### Crystals that contain vanadium: density and longitudinal speed of sound

Calculated values of the density and longitudinal speed of sound are reported here for 11 crystals that contain vanadium. All calculations used PET-OMat-S as implemented in UPET 0.3.1.

| crystal | structure | density (g/cm³) | longitudinal speed of sound (km/s) |
|---|---|---|---|
| Ti2VWO8 | C2/m | 5.71 | 7.55 |
| Hf2TiVMo8 | P-4m2 | 9.76 | 5.31 |
| VWSi2Ge2 | Amm2 | 8.47 | 6.26 |
| TaVW2 | P2/m | 15.57 | 4.56 |
| Ti2VFe3 | P-3m1 | 6.94 | 6.42 |
| V2Mn2O7 | C2/m | 3.67 | 6.08 |
| Ti2VMoSi4 | Pmm2 | 5.07 | 6.90 |
| VNi4Mo | Pmmn | 8.92 | 6.15 |
| NbV2W | Heusler | 10.31 | 4.70 |
| LuVHg | I4mm | 11.02 | 3.09 |
| V2NiMoSi2 | R3m | 6.15 | 5.78 |

Crystals with a higher density tend to have a lower longitudinal speed of sound. The tendency does not hold for Ti2VFe3 and V2Mn2O7. Although Ti2VFe3 has a higher density (6.94 g/cm³, against 3.67 g/cm³ for V2Mn2O7), its longitudinal speed of sound of 6.42 km/s is higher than the 6.08 km/s of V2Mn2O7. Of all entries, the longitudinal speed of sound is highest for Ti2VWO8, at 7.55 km/s, and lowest for LuVHg, at 3.09 km/s.